**The density of states near the Fermi level and maximum atomic spin moment of crystals of space group P4mm that contain palladium**

We calculate the density of states near the Fermi level and maximum atomic spin moment of 10 crystals of space group P4mm that contain palladium with PBE in FLEUR, and the following table reports the results. The crystal structures used here come from an earlier relaxation with PBEsol. The column of mean atomic masses follows from the formulas and owes nothing to the calculations.

| crystal | DOS within 0.2 eV of the Fermi level (states/eV per atom) | mean atomic mass (u) | max. spin moment of an atom (μB) |
|---|---|---|---|
| Co2Ni2PdPt3 | 1.2 | 115.9 | 1.945 |
| FeCo3Ni3Pd | 1.0 | 64.4 | 2.714 |
| Fe2Pd3Pt3 | 1.0 | 127.0 | 3.238 |
| ZnCo3Au3Pd | 1.0 | 117.4 | 1.882 |
| Fe3CoNiPd | 1.0 | 65.3 | 2.811 |
| ZnCo3PdPt3 | 1.0 | 116.7 | 1.932 |
| MnFe6PdPt2 | 0.9 | 88.7 | 2.909 |
| Fe2Co3Pd3 | 0.8 | 76.0 | 2.954 |
| MnFeNi3Pd3 | 0.7 | 75.8 | 3.680 |
| MnFeNiPd | 0.7 | 69.0 | 3.391 |

The table shows a general tendency for the maximum atomic spin moment to drop as the density of states near the Fermi level grows. One exception concerns Co2Ni2PdPt3 and ZnCo3Au3Pd: Co2Ni2PdPt3 has the higher density of states near the Fermi level, 1.2 states/eV per atom compared with 1.0 states/eV per atom, but its maximum atomic spin moment, 1.945 μB, is larger than the 1.882 μB of ZnCo3Au3Pd. For the maximum atomic spin moment, MnFeNi3Pd3 marks the upper end of the table at 3.680 μB, and ZnCo3Au3Pd marks the lower end at 1.882 μB. A mean maximum atomic spin moment of 3.100 μB characterizes the 7 crystals that contain iron, compared with 1.920 μB for the others.